Using FLEUR MaX-R8.1 with PBE, the c-axis Drude plasma energy, product of resistivity and mean free path and density of states near the Fermi level were calculated for 10 crystals with the hcp structure, and the table below presents them side by side. It should be kept in mind that the geometries come from a prior relaxation with PBEsol.

```
crystal	c-axis Drude plasma energy (eV)	resistivity × mean free path (×10⁻¹⁶ Ω m²)	DOS within 0.2 eV of the Fermi level (states/eV per atom)
Os	9.49	5.5	0.59
Sc	5.13	8.6	1.94
Ag	9.10	8.2	0.28
Fe	7.67	4.1	1.18
Ti	4.03	11.4	1.05
Lu	5.52	9.4	1.62
Zr	4.46	12.7	1.00
Hf	4.42	13.5	0.78
Re	8.86	5.8	0.78
Y	5.23	9.9	1.94
```

If we order the crystals by product of resistivity and mean free path, we see that those with a larger product of resistivity and mean free path mostly have a lower c-axis Drude plasma energy, though not in every case. A counterexample is provided by Ag, whose product of resistivity and mean free path of 8.2 ×10⁻¹⁶ Ω m² is larger than the 4.1 ×10⁻¹⁶ Ω m² of Fe, while its c-axis Drude plasma energy (9.10 eV) is nevertheless higher than the 7.67 eV of Fe. The product of resistivity and mean free path ranges from 4.1 ×10⁻¹⁶ Ω m² for Fe up to 13.5 ×10⁻¹⁶ Ω m² for Hf, so these two crystals mark the smallest and the largest product of resistivity and mean free path in the table.